The table lists electron affinity, minimum direct gap and ionisation energy for 7 sheets that contain sulfur. I calculated all values with vdW-DF-cx in VASP 6.6.1. All structures had been relaxed with PBE+D3(BJ) first.

| crystal | form | electron affinity (eV) | minimum direct gap (eV) | ionisation energy (eV) |
|---|---|---|---|---|
| GaS | parallel, S over S | 3.938 | 2.30 | 6.17 |
| Cu2WS4 | 3 layers | 4.342 | 1.59 | 5.79 |
| Mo2Se3S | 2 layers | 4.362 | 1.31 | 5.51 |
| MoS2 | 4 layers | 4.466 | 1.73 | 5.36 |
| In2SeS | 4 layers | 4.856 | 0.83 | 5.66 |
| ZrHf2S6 | single layer | 5.313 | 1.22 | 6.43 |
| In2S3 | 3 layers | 6.118 | 0.79 | 6.73 |

GaS has the largest minimum direct gap in the table, 2.30 eV. In2S3 has the smallest, 0.79 eV. The electron affinity and the minimum direct gap tend to move in opposite directions here. MoS2 and Cu2WS4 go against this. MoS2 has the larger electron affinity (4.466 eV against 4.342 eV), yet its minimum direct gap is larger: 1.73 eV against 1.59 eV.